**Maximum atomic spin moment and distance to the site's neighbours in point defects in crystals that contain arsenic, computed values**

For 6 point defects in crystals that contain arsenic, maximum atomic spin moment and distance to the site's neighbours were computed using PBE in VASP, and the results are collected below.

```
crystal,crystal structure,defect,max. spin moment of an atom (μB),mean distance to neighbours (Å)
CaAs2O6,P-31m,"Sn-doped, cell of 27 atoms",0.1,2.0751
Ga6AsN5,P31m,"Pb-doped, cell of 36 atoms",0.1,2.3368
BaMn2As2,I4/mmm,"Si-doped, cell of 25 atoms",2.1,2.3529
SrCo2As2,I4/mmm,"Cu-doped, cell of 25 atoms",0.6,2.4161
BaCo2As2,I4/mmm,10% Zn,0.6,2.4793
Na4ZnFe3As4,Pmm2,25% Pb,2.6,2.7743
```

- Of all entries, Na4ZnFe3As4 with 25% Pb has the largest distance to the site's neighbours (2.7743 Å) and Sn-doped CaAs2O6 the smallest (2.0751 Å).
- In general, distance to the site's neighbours and maximum atomic spin moment go up together here, with a few departures.
- Compare BaCo2As2 with 10% Zn with Si-doped BaMn2As2. The distance to the site's neighbours of BaCo2As2 with 10% Zn is 2.4793 Å, that of Si-doped BaMn2As2 2.3529 Å, and yet the maximum atomic spin moment of BaCo2As2 with 10% Zn (0.6 μB) is smaller than that of Si-doped BaMn2As2 (2.1 μB).
- For Pb-doped Ga6AsN5 the distance to the site's neighbours is 2.3368 Å and for Si-doped BaMn2As2 it is 2.3529 Å, nearly equal. The maximum atomic spin moment, however, is 0.1 μB for Pb-doped Ga6AsN5 and 2.1 μB for Si-doped BaMn2As2.